## Calculated mean nearest-neighbour distance, maximum zone-centre phonon frequency without LO shift and density of crystals of space group R-3m

This table lists the mean nearest-neighbour distance, maximum zone-centre phonon frequency without LO shift and density of 19 crystals of space group R-3m. All values were calculated with MACE-MPA-0 in MACE 0.3.16.

| crystal | mean nearest-neighbour distance (Å) | max. phonon at Γ, no LO shift (cm⁻¹) | density (g/cm³) |
|---|---|---|---|
| BaAu4As2 | 2.7875 | 123 | 11.232 |
| Mo3Sb2 | 2.7286 | 162 | 9.188 |
| Zn4CdNiAu2 | 2.6100 | 175 | 10.985 |
| Ni3Cu3Sn2 | 2.5896 | 201 | 9.220 |
| Li2Mg4CoAu | 2.7439 | 352 | 4.502 |
| Co4NiSi10 | 2.3129 | 360 | 4.885 |
| Hf5P4C | 2.5144 | 432 | 10.330 |
| YIn3N4 | 2.3738 | 495 | 7.509 |
| Ca3Zn2O5 | 2.2935 | 528 | 4.425 |
| BaGeF6 | 1.9623 | 584 | 4.590 |
| LuCuO2 | 1.9374 | 624 | 7.653 |
| Mg6CuO7 | 2.1239 | 639 | 3.942 |
| AlRuBi2O6 | 2.0178 | 640 | 8.492 |
| Zr2HfTi2O10 | 2.1237 | 654 | 6.488 |
| Sc2Al2InN5 | 2.1832 | 659 | 5.126 |
| TiVC2 | 2.1036 | 707 | 5.377 |
| YAl3N4 | 2.1197 | 733 | 4.711 |
| MnAl2B6 | 1.9037 | 775 | 3.944 |
| CdGeN2 | 1.8901 | 782 | 5.292 |

Of the crystals listed, CdGeN2 has the highest maximum zone-centre phonon frequency without LO shift (782 cm⁻¹) and BaAu4As2 the lowest (123 cm⁻¹). The mean nearest-neighbour distance and the maximum zone-centre phonon frequency without LO shift mostly move in opposite directions: a larger mean nearest-neighbour distance usually comes with a lower maximum zone-centre phonon frequency without LO shift. Sc2Al2InN5 and BaGeF6 go against this tendency. Sc2Al2InN5 has the larger mean nearest-neighbour distance of the two (2.1832 Å against 1.9623 Å), yet its maximum zone-centre phonon frequency without LO shift (659 cm⁻¹) is higher than that of BaGeF6 (584 cm⁻¹).